**Calculated elastic constant C13, elastic constant C11, elastic constant C12 and formation energy of crystals that contain silver**

Listed here are 8 crystals that contain silver together with their elastic constant C13, elastic constant C11, elastic constant C12 and formation energy, each value having been calculated at the SevenNet-0 level in SevenNet 0.13.0.

| crystal | C13 (GPa) | C11 (GPa) | C12 (GPa) | formation energy (eV/atom) |
|---|---|---|---|---|
| Ag2F (CdI2 type) | 80.2 | 103 | 68 | -0.70 |
| CuAgCl2 (P3m1) | 39.3 | 48 | 34 | -0.48 |
| AgAuPd2Sn2 (P-3m1) | 83.4 | 97 | 100 | -0.32 |
| AlCuAg (P3m1) | 88.5 | 123 | 94 | -0.06 |
| In4NiAg (I422) | 50.5 | 65 | 57 | -0.05 |
| TiCo2Ag (P-6m2) | 98.9 | 180 | 132 | 0.10 |
| Nb2Cu3Ag (P3m1) | 82.6 | 123 | 119 | 0.22 |
| CoAg2 (CdI2 type) | 61.4 | 195 | 120 | 0.32 |

The extremes of the formation energy in this set are CoAg2, at 0.32 eV/atom, and Ag2F, at -0.70 eV/atom, the former being the highest and the latter the lowest. A higher elastic constant C12 is usually accompanied by a higher formation energy in this table. Not every crystal fits. AgAuPd2Sn2 has a higher elastic constant C12 than In4NiAg (100 GPa against 57 GPa), but a lower formation energy (-0.32 eV/atom against -0.05 eV/atom).